For 7 crystals of space group P-31m that contain tellurium, density, lattice parameter c and mean nearest-neighbour distance were calculated with r2SCAN in the unnamed plane-wave code and are tabulated below.

```
crystal   density (g/cm³)   c (Å)  mean nearest-neighbour distance (Å)
AuPd2Te6              8.6  5.1751                               2.7406
MgNi5Te6              7.7  5.4922                               2.6757
MgZn5Te6              6.4  6.6465                               2.8785
MgZnTe2               5.7  6.6909                               2.9212
Mg5ZnTe6              5.1  6.8120                               2.9422
CaZn5Te6              6.2  6.8277                               2.8911
CaZnTe2               5.3  7.0836                               3.0181
```

Crystals with a larger mean nearest-neighbour distance mostly have a lower density. AuPd2Te6 and MgNi5Te6 run against this trend. The mean nearest-neighbour distance of AuPd2Te6 is larger (2.7406 Å against 2.6757 Å), but its density is higher (8.6 g/cm³ against 7.7 g/cm³). Among these crystals, CaZnTe2 shows the largest mean nearest-neighbour distance and MgNi5Te6 the smallest, with 3.0181 Å and 2.6757 Å.